Crystals that contain vanadium and their volume per atom, transverse speed of sound, minimum optical phonon frequency and maximum zone-centre phonon frequency without LO shift

Below are 18 crystals that contain vanadium. The columns give their volume per atom, transverse speed of sound, minimum optical phonon frequency and maximum zone-centre phonon frequency without LO shift. These values come from SevenNet-0 calculations in SevenNet 0.13.0.

```
crystal	volume per atom (Å³)	transverse speed of sound (km/s)	min. optical phonon at Γ (cm⁻¹)	max. phonon at Γ, no LO shift (cm⁻¹)
VNiSi (half-Heusler)	13.6	2.7	223.07	325.03
LuYV2O8 (I-4)	11.9	3.0	109.63	787.93
VMnAs2 (P-3m1)	16.1	2.0	108.92	251.56
V6CN2 (P312)	10.6	3.5	108.41	571.08
HfVN2 (P-6m2)	10.2	2.8	104.57	581.28
HfVMnOs (F-43m)	14.9	1.3	101.52	164.95
La2NbVO8 (I-4)	14.2	2.5	93.49	799.88
HfVW2N2 (P4mm)	12.2	2.6	82.90	738.02
V3CdN (Pm-3m)	12.7	2.9	80.81	553.95
V5Ir (Cmmm)	13.6	2.3	79.98	231.77
Ta3VC4 (Pm-3m)	10.8	3.2	79.82	550.84
Hf2Ti2VN5 (R3m)	10.4	3.0	71.91	537.74
Ta2VCN2 (P3m1)	10.6	2.8	70.01	590.58
VNiMo2Si2 (Pmma)	13.6	2.8	64.58	457.20
Ba2LaVO6 (C2/m)	15.6	2.1	33.44	710.28
Ti2V (P-6m2)	15.9	1.9	-93.72	132.15
TiV3O8 (P2/m)	10.4	3.9	-102.76	702.60
Na2NbVO6 (Fm-3m)	11.8	4.5	-222.58	858.84
```

The volume per atom ranges from 10.2 Å³ to 16.1 Å³. The low end is HfVN2. The high end is VMnAs2. Crystals with a higher transverse speed of sound mostly have a smaller volume per atom. This is a tendency, not a strict rule. Na2NbVO6 and HfVN2 go against this tendency. Na2NbVO6 has the higher transverse speed of sound, 4.5 km/s against 2.8 km/s. Yet its volume per atom is larger, 11.8 Å³ against 10.2 Å³. Among the crystals here, 3 contain carbon. For these, the volume per atom averages 10.7 Å³. For all others it averages 13.1 Å³.

In the phonon table, imaginary frequencies appear with a minus sign. Where one appears, the structure is not stable in this form.